# Density and volume per atom across crystals that contain platinum

11 crystals that contain platinum listed. Their density and volume per atom were calculated with PBEsol, run in VASP.

\begin{tabular}{lrrr}
\hline
crystal & structure & density (g/cm³) & volume per atom (Å³) \\
\hline
CsKPtF6 & F-43m & 4.8 & 18.32 \\
Pt2SeS & P4\_2 & 11.5 & 18.16 \\
ZrPtSi4 & Amm2 & 7.3 & 15.21 \\
Pd3Pt5 & I4/mmm & 18.2 & 14.79 \\
PtRu2W & Amm2 & 16.8 & 14.33 \\
CoPt3Si4 & Cm & 11.2 & 13.98 \\
CuPt & C2/m & 16.0 & 13.38 \\
Ni2PdPt & R-3m & 13.5 & 12.87 \\
NiCu7Ag2Pt2 & Pmmm & 12.0 & 12.80 \\
Fe6NiPt & P4/mmm & 10.4 & 11.80 \\
CoNi4Cu2Pt & P3m1 & 11.1 & 11.47 \\
\hline
\end{tabular}

For volume per atom, CsKPtF6 is at the top with 18.32 Å³ and CoNi4Cu2Pt at the bottom with 11.47 Å³. Checked volume per atom against density. No clear relation in this set. To get density, divide the mean atomic mass (u) by the volume per atom (Å³). Then multiply by 1.6605. The result is in g/cm³.